Table of band gap, mean nearest-neighbour distance and density, calculated with PBE in CP2K 2026.2, covering 10 crystals that contain rubidium. Unlike the other columns, the mean atomic mass follows from the formula alone.

```
crystal	structure	band gap (eV)	mean nearest-neighbour distance (Å)	mean atomic mass (u)	density (g/cm³)
RbLi6BiO6	R-3m	1.34	2.0909	30.86	4.47
Rb2CO3	P6_3/mcm	3.63	1.8694	38.49	3.49
Rb2GeF6	P-3m1	5.60	2.1122	39.73	3.82
Rb3NbO8	I-42m	2.79	1.9038	39.78	3.67
Rb2ZrF6	P-3m1	6.81	2.2429	41.79	3.72
RbTaO3	P4mm	2.31	2.0943	62.88	6.19
RbWN2F	P4/mmm	0.00	2.1971	63.26	7.50
RbWO3	cubic perovskite	0.00	2.1612	63.46	8.28
Rb4Br3Cl	Pm-3m	4.26	3.4810	77.13	3.04
Rb3NbSe4	I-42m	1.99	2.8108	83.15	2.91
```

Of all entries, Rb4Br3Cl shows the largest mean nearest-neighbour distance (3.4810 Å) and Rb2CO3 the smallest (1.8694 Å). There is a general tendency here for a higher mean atomic mass to go with a larger mean nearest-neighbour distance. Compare RbWO3 with Rb2ZrF6: RbWO3 has the higher mean atomic mass (63.46 u against 41.79 u) but the smaller mean nearest-neighbour distance (2.1612 Å against 2.2429 Å).